# Crystals that contain oxygen compared by band gaps

For 9 crystals that contain oxygen, the table gives the band gaps that PW91 calculations in GPAW 26.7.0 yield. A relaxation with PBEsol precedes these calculations and supplies the structures. The calculations do not produce the mean atomic mass. It follows from the formula.

\begin{tabular}{lrr}
\hline
crystal & band gap (eV) & mean atomic mass (u) \\
\hline
ScIn3Cd2O8 (R-3m) & 1.5 & 53.02 \\
KLaTi2O6 (Amm2) & 1.9 & 36.97 \\
Ca2ZrTiO6 (P4/mmm) & 1.7 & 31.52 \\
TiO2 (P4\_2/mnm) & 1.8 & 26.62 \\
MgH2SO5 (C2/c) & 5.8 & 15.38 \\
CsLiBi2O6 (R32) & 0.0 & 65.38 \\
SrLaAlO4 (I4mm) & 3.1 & 45.36 \\
In2O3 (R-3c) & 1.2 & 55.53 \\
TiSi3O8 (Cmmm) & 1.8 & 21.68 \\
\hline
\end{tabular}

The band gap ranges from 0.0 eV for CsLiBi2O6 to 5.8 eV for MgH2SO5. In most cases, a crystal with a larger band gap shows a lower mean atomic mass. Compare SrLaAlO4 with TiO2: the band gap is 3.1 eV for SrLaAlO4 and 1.8 eV for TiO2, while the mean atomic mass is 45.36 u and 26.62 u. So the crystal with the larger band gap here has the higher mean atomic mass. PW91 usually gives band gaps that are smaller than the measured values.